# Computed formation energy and volume per atom for a set of crystals that contain vanadium

The table holds formation energy and volume per atom for 10 crystals that contain vanadium. The values come from MACE-MPA-0 calculations run in MACE. Unlike the other columns, the mean atomic mass needs no calculation beyond the formula.

```
crystal,structure,formation energy (eV/atom),volume per atom (Å³),mean atomic mass (u)
VMnN2,R-3m,-0.60,8.363,33.47
VB,Cmcm,-0.82,9.158,30.88
TaVCo6,P-6m2,-0.16,11.698,73.19
Ti2VC2,P6_3/mmc,-0.57,11.831,34.14
V2Mn3Ga2Co,R3m,-0.28,12.264,58.13
VRu,CsCl type,-0.23,13.564,76.01
HfV2NiSi4,Pm,-0.45,13.705,56.43
HfTaVSi6,P2,-0.42,14.489,64.32
HfV2Si,Heusler,-0.17,14.900,77.11
VSn2,P6_222,0.20,19.935,96.12
```

Formation energy and mean atomic mass tend to rise together in this table. TaVCo6 and VRu do not fit. The formation energy is higher for TaVCo6 (-0.16 eV/atom against -0.23 eV/atom), while the mean atomic mass of TaVCo6 is lower (73.19 u against 76.01 u).